**Computed shear modulus and mean nearest-neighbour distance of crystals of space group C2 that contain oxygen**

The table below lists the shear modulus and mean nearest-neighbour distance of 9 crystals of space group C2 that contain oxygen. All values were calculated with MACE-MPA-0 in MACE.

| crystal | shear modulus (GPa) | mean nearest-neighbour distance (Å) |
|---|---|---|
| SiGe2SnO8 | 22.22 | 1.7262 |
| HfSiGe2O8 | 19.68 | 1.7211 |
| Sn3CO8 | 41.77 | 1.7807 |
| Si2CO6 | 68.38 | 1.4957 |
| SiGeS2O2 | 21.99 | 1.8400 |
| Ti2GeO6 | 17.02 | 1.7870 |
| ScB3O6 | 23.69 | 1.4475 |
| WSnO5 | 65.42 | 1.9302 |
| SiSn3O8 | 42.90 | 1.9062 |

The highest shear modulus in the table belongs to Si2CO6 (68.38 GPa). The lowest shear modulus belongs to Ti2GeO6 (17.02 GPa). The mean nearest-neighbour distance does not follow the shear modulus in any clear way across the crystals listed.